For 11 crystals that contain vanadium, the band gap on the k-point mesh, formation energy and net spin moment per atom were calculated with PBE+U, using VASP. The values are given in the table below. Zero stands for any gap under 0.1 eV. The values of the mean atomic mass follow directly from the chemical formula and are not calculated results.

| crystal | structure | gap on the k-point mesh (eV) | formation energy (eV/atom) | mean atomic mass (u) | net moment per atom (μB) |
|---|---|---|---|---|---|
| Ba3VO4F | I4/mcm | 1.3 | −3.05 | 60.7 | 0.22 |
| LaVAgO4 | P4/nmm | 0.5 | −2.48 | 51.7 | 0.00 |
| VNi3Ag2O8 | Cc | 0.0 | −1.15 | 40.8 | 0.00 |
| NbVInO6 | P4_2nm | 1.6 | −2.53 | 39.4 | 0.11 |
| Rb3NaV2O7 | C222_1 | 3.7 | −2.37 | 37.9 | 0.00 |
| V2CuAgO6 | Cmcm | 0.0 | −1.59 | 36.9 | 0.00 |
| V4Sn2O9F2 | C2/m | 0.8 | −2.35 | 36.7 | 0.23 |
| RbK3V2F12 | P-4m2 | 2.1 | −3.17 | 29.6 | 0.11 |
| V3GeO8 | C2 | 0.7 | −2.21 | 29.5 | 0.25 |
| MgV2Co2O8 | C2/m | 2.2 | −2.18 | 28.6 | 0.46 |
| Na2VNiO4 | Imma | 1.8 | −1.98 | 27.5 | 0.38 |

A similar mean atomic mass does not imply a similar net spin moment per atom: V2CuAgO6 and V4Sn2O9F2, at 36.9 u and 36.7 u, have a net spin moment per atom of 0.00 μB and 0.23 μB respectively. Crystals with a higher mean atomic mass mostly have a smaller net spin moment per atom. Ba3VO4F and V2CuAgO6 run against this tendency. Although Ba3VO4F has the higher mean atomic mass (60.7 u, compared with 36.9 u for V2CuAgO6), its net spin moment per atom of 0.22 μB is larger than the 0.00 μB of V2CuAgO6. Taken together, the 3 crystals that contain silver give a mean net spin moment per atom of 0.00 μB, the remaining ones a mean of 0.22 μB.